**Computed formation energy and band gap across a set of crystals of space group Pm that contain tellurium**

Listed here are 12 crystals of space group Pm that contain tellurium together with their formation energy and band gap, which were obtained from PBEsol calculations in VASP 6.6.1. The column of mean atomic masses is derived from the formulas rather than computed.

\begin{tabular}{lrrr}
\hline
crystal & formation energy (eV/atom) & band gap (eV) & mean atomic mass (u) \\
\hline
Sc4Te3Se3 & -1.38 & 0.000 & 80 \\
Mg4Te3Se & -0.91 & 2.001 & 70 \\
Ta2TeSe2 & -0.62 & 0.000 & 129 \\
Cd5Te3SeS & -0.43 & 0.195 & 106 \\
Ta4Te5Se & -0.39 & 0.000 & 144 \\
Cd2Hg2TeSe3 & -0.34 & 0.000 & 124 \\
GaSbTe2S & -0.19 & 0.000 & 96 \\
Ag2TeH2O & -0.17 & 0.000 & 60 \\
Ge5SnTe6 & -0.12 & 0.272 & 104 \\
Zn6WTeN8 & -0.10 & 1.143 & 51 \\
Ge2BiSb3Te8 & -0.01 & 0.000 & 124 \\
AlAgTe2 & 0.01 & 0.000 & 98 \\
\hline
\end{tabular}

For these entries, knowing the mean atomic mass does not allow the formation energy to be judged in any clear way. Among these crystals, AlAgTe2 has the highest formation energy, 0.01 eV/atom, and Sc4Te3Se3 the lowest formation energy, −1.38 eV/atom. On average, crystals that contain selenium (6 of them) show a formation energy of −0.68 eV/atom, and the others one of −0.10 eV/atom.